Data set of lattice parameter c and volume per atom for crystals with the hcp structure

For 14 crystals with the hcp structure, the table reports the lattice parameter c and volume per atom. These are calculated values: SIESTA was used with revPBE throughout.

```json
[
  {"crystal": "Rh", "c (Å)": 4.41, "volume per atom (Å³)": 14.342},
  {"crystal": "Mo", "c (Å)": 4.91, "volume per atom (Å³)": 16.319},
  {"crystal": "Li", "c (Å)": 5.03, "volume per atom (Å³)": 20.694},
  {"crystal": "Hf", "c (Å)": 5.09, "volume per atom (Å³)": 22.828},
  {"crystal": "Zr", "c (Å)": 5.21, "volume per atom (Å³)": 23.793},
  {"crystal": "Ag", "c (Å)": 4.82, "volume per atom (Å³)": 18.250},
  {"crystal": "Al", "c (Å)": 4.73, "volume per atom (Å³)": 16.488},
  {"crystal": "Ti", "c (Å)": 4.67, "volume per atom (Å³)": 17.742},
  {"crystal": "Ru", "c (Å)": 4.31, "volume per atom (Å³)": 13.925},
  {"crystal": "Ni", "c (Å)": 4.09, "volume per atom (Å³)": 11.006},
  {"crystal": "Zn", "c (Å)": 4.42, "volume per atom (Å³)": 14.153},
  {"crystal": "Cu", "c (Å)": 4.23, "volume per atom (Å³)": 12.247},
  {"crystal": "Ir", "c (Å)": 4.46, "volume per atom (Å³)": 14.704},
  {"crystal": "Mg", "c (Å)": 5.17, "volume per atom (Å³)": 23.419}
]
```

There is a tendency, with some exceptions, for the lattice parameter c to be larger in crystals where the volume per atom is larger. Compare Ti with Mo. Although Ti has the larger volume per atom (17.742 Å³, against 16.319 Å³ for Mo), its lattice parameter c of 4.67 Å is smaller than the 4.91 Å of Mo. Of all crystals in the table, Zr has the largest volume per atom (23.793 Å³) and Ni the smallest (11.006 Å³).